For 15 crystals of space group P-6, the shear modulus and volume per atom given below were obtained from PET-OMat-S calculations performed in UPET.

| crystal | shear modulus (GPa) | volume per atom (Å³) |
|---|---|---|
| TiTa2N3 | 161.24 | 11.21 |
| Zr5HfO6 | 113.46 | 12.83 |
| Ca3Au3Sb2P | 18.96 | 23.29 |
| TiCrN2 | 117.32 | 9.55 |
| Hf3ZnGa3Co2 | 63.53 | 15.86 |
| Mn3Co3AsP2 | 81.14 | 11.84 |
| ZrVRuN3 | 73.36 | 10.84 |
| Ta2NbV3N6 | 157.07 | 10.63 |
| Ca3Ag3SbP2 | 32.74 | 21.96 |
| CdW6SnSe6 | 21.32 | 21.74 |
| Ni6Si2Ge | 57.39 | 11.36 |
| Hf3Zn2Ga3Co | 34.31 | 16.63 |
| Mn6AlBSb | 50.57 | 12.72 |
| Ta2NbC3 | 120.43 | 12.32 |
| Ta2VC3 | 89.02 | 11.33 |

- The volume per atom ranges from 9.55 Å³ for TiCrN2 to 23.29 Å³ for Ca3Au3Sb2P.
- A larger volume per atom generally goes with a lower shear modulus in this set.
- The tendency does not hold for Ta2NbC3 relative to ZrVRuN3: with 12.32 Å³ against 10.84 Å³, Ta2NbC3 has the larger volume per atom, but its shear modulus of 120.43 GPa is higher than that of ZrVRuN3, 73.36 GPa.
- A similar departure occurs for Zr5HfO6 and Ni6Si2Ge. Although Zr5HfO6 has the larger volume per atom (12.83 Å³, compared with 11.36 Å³ for Ni6Si2Ge), the shear modulus of Zr5HfO6 is higher, at 113.46 GPa against 57.39 GPa.